Calculations with PBE in Quantum ESPRESSO 7.5 gave the density, band gap and lattice parameter a of 10 crystals of space group P4/nmm that contain chlorine, which are listed in the table. The mean atomic masses were derived from the formulas alone.

```
crystal,density (g/cm³),band gap (eV),a (Å),mean atomic mass (u)
Ag2BrCl,5.8,0.7,4.075,82.8
PbBrCl,5.6,2.7,5.127,107.5
BaBrCl,4.2,4.4,4.930,84.2
LaClO,5.3,4.1,4.127,63.5
ZrBrCl,4.9,0.0,4.643,68.9
SrHCl,3.4,4.0,4.124,41.4
CaHCl,2.3,3.9,3.739,25.5
PbClF,6.9,3.5,4.141,87.2
SnBrCl,4.3,2.4,5.058,78.0
YClO,4.5,5.1,3.909,46.8
```

- Crystals with a higher mean atomic mass mostly had a higher density as well.
- BaBrCl and LaClO went against this tendency. BaBrCl had the higher mean atomic mass (84.2 u against 63.5 u), yet its density (4.2 g/cm³) was lower than that of LaClO (5.3 g/cm³).
- Although its atoms were heavier on average, BaBrCl had the lower density of the two. This followed from its larger volume per atom (33.286 Å³ for BaBrCl, 19.849 Å³ for LaClO), since density is mean atomic mass over volume per atom.